Minimum direct gap and electron affinity across films that contain carbon

For 9 films that contain carbon, I ran r2SCAN calculations in the unnamed plane-wave code and collected the minimum direct gap and electron affinity in the table below.

```
crystal         crystal structure              film  minimum direct gap (eV)  electron affinity (eV)
Na5LiC6(010)                 Imm2            18.2 Å                     3.64                    1.27
SiC(10-10)               wurtzite  10.7 Å, H-capped                     3.49                    2.00
Ge2SnC3(010)                 Imm2  15.0 Å, H-capped                     1.96                    2.50
Al4C3(11-20)                 R-3m             8.3 Å                     1.44                    3.65
HfSiC2(11-20)                 R3m             9.8 Å                     1.18                    2.78
Si5C(100)                   I-4m2   3.6 Å, H-capped                     1.17                    3.32
In2CO(11-20)                 P3m1             3.7 Å                     1.03                    4.73
GeSn5C4(11-20)                R3m             3.7 Å                     0.91                    4.16
SiSn2C(11-20)                 R3m             3.8 Å                     0.69                    4.07
```

There is a tendency for the minimum direct gap to be smaller where the electron affinity is larger. In2CO(11-20) has a larger electron affinity than SiSn2C(11-20) (4.73 eV vs. 4.07 eV), yet the minimum direct gap of In2CO(11-20) is larger: 1.03 eV vs. 0.69 eV.